Using SIESTA 5.4.2 with PBE+D3(BJ), we obtained the electron affinity and band gap of 13 films that contain zinc, listed in the table below. Structures used here come from earlier relaxations with PBE.

| crystal | crystal structure | film | electron affinity (eV) | band gap (eV) |
|---|---|---|---|---|
| Zn4CdTeS4(11-20) | R3m | 6.0 Å | 3.52 | 2.12 |
| ZnS(11-20) | R3m | 7.7 Å | 3.13 | 2.94 |
| Mg3ZnO4(110) | P4/mmm | 6.4 Å | 2.30 | 2.51 |
| MgZnO2(100) | Pmn2_1 | 9.9 Å | 3.45 | 2.19 |
| ZnCd2Se3(100) | I-4m2 | 6.4 Å | 3.95 | 1.70 |
| Mg2ZnTe2S(11-20) | P3m1 | 8.7 Å | 3.56 | 2.12 |
| Zn2SeS(11-20) | P3m1 | 7.9 Å | 3.48 | 2.63 |
| ZnSiN2(100) | Pna2_1 | 13.2 Å | 3.22 | 2.09 |
| MgZnSe2(10-10) | P6_3mc | 10.8 Å | 3.90 | 1.91 |
| ZnCdTe2(11-20) | P3m1 | 9.0 Å | 3.39 | 1.95 |
| ZnCd2Te3(100) | I-4m2 | 4.6 Å | 3.13 | 2.23 |
| Zn3CdS4(11-20) | P3m1 | 3.9 Å | 2.99 | 3.08 |
| Mg2ZnCdO4(11-20) | R3m | 6.2 Å | 3.87 | 1.23 |

- No crystal in the table exceeds the electron affinity of ZnCd2Se3(100), and none falls below that of Mg3ZnO4(110).
- As the band gap grows, the electron affinity tends to fall, though not in every case.
- Zn2SeS(11-20) and ZnSiN2(100) go against this tendency. Zn2SeS(11-20) has the larger band gap (2.63 eV against 2.09 eV), yet its electron affinity, 3.48 eV, is larger than that of ZnSiN2(100), 3.22 eV.
- The mean electron affinity is 3.78 eV for the 3 crystals that contain selenium and 3.26 eV for the remaining ones.